Calculations with r2SCAN+SOC in the unnamed code gave the density of states near the Fermi level, change in volume per atom and substitution energy shown here for 8 point defects in crystals that contain niobium.

```
crystal   crystal structure                      defect  DOS within 0.4 eV of the Fermi level (states/eV per atom)  change in volume (%)  substitution energy (eV)
Nb4Al3               P6/mmm  Zn-doped, cell of 28 atoms                                                      0.727                 −0.35                     0.229
Zr2NbC2N              P-3m1  Mo-doped, cell of 24 atoms                                                      0.237                 −0.72                     1.411
Nb2GaC             P6_3/mmc  Sn-doped, cell of 32 atoms                                                      0.400                  1.18                     0.479
CaNbPd6              P4/mmm  Mg-doped, cell of 32 atoms                                                      0.407                 −1.35                     0.150
NbS               NiAs type   N-doped, cell of 36 atoms                                                      0.604                 −1.10                     0.886
NbN                 WC type  Ru-doped, cell of 36 atoms                                                      0.145                 −0.15                     3.846
Nb3Si                 Pm-3n  Ge-doped, cell of 32 atoms                                                      1.013                  0.39                     0.286
NbAlRu2             Heusler  Cd-doped, cell of 32 atoms                                                      0.241                  1.04                     2.630
```

A higher substitution energy mostly goes with a lower density of states near the Fermi level in this set. An exception is Ge-doped Nb3Si: its substitution energy is higher than that of Mg-doped CaNbPd6 (0.286 eV against 0.150 eV), but its density of states near the Fermi level is higher (1.013 states/eV per atom against 0.407 states/eV per atom).